Table: density of states near the Fermi level and surface energy of films with (111) faces

Listed below are the density of states near the Fermi level and surface energy of 7 films with (111) faces, as calculated with PBE in ABINIT 10.8.3.

```
crystal     crystal structure    film  DOS within 0.2 eV of the Fermi level (states/eV per atom)  surface energy (J/m²)
K(111)                    bcc  16.8 Å                                                      0.901                    0.1
AuBi2(111)           fluorite  12.3 Å                                                      0.595                    0.4
Ag(111)                   fcc  21.5 Å                                                      0.292                    0.7
Al(111)                   fcc  18.7 Å                                                      0.410                    0.8
Sc(111)                   fcc   5.4 Å                                                      2.816                    1.1
Ir2P(111)        antifluorite  12.9 Å                                                      0.403                    1.9
Rh(111)                   fcc  11.1 Å                                                      1.643                    2.1
```

Rh(111) has the highest surface energy of all entries (2.1 J/m²), while K(111) has the lowest (0.1 J/m²). In this table, the density of states near the Fermi level and the surface energy show no clear relation. Compare Al(111) and Ir2P(111): with a density of states near the Fermi level of 0.410 states/eV per atom and 0.403 states/eV per atom, they are very close, yet the surface energy is 0.8 J/m² for one and 1.9 J/m² for the other.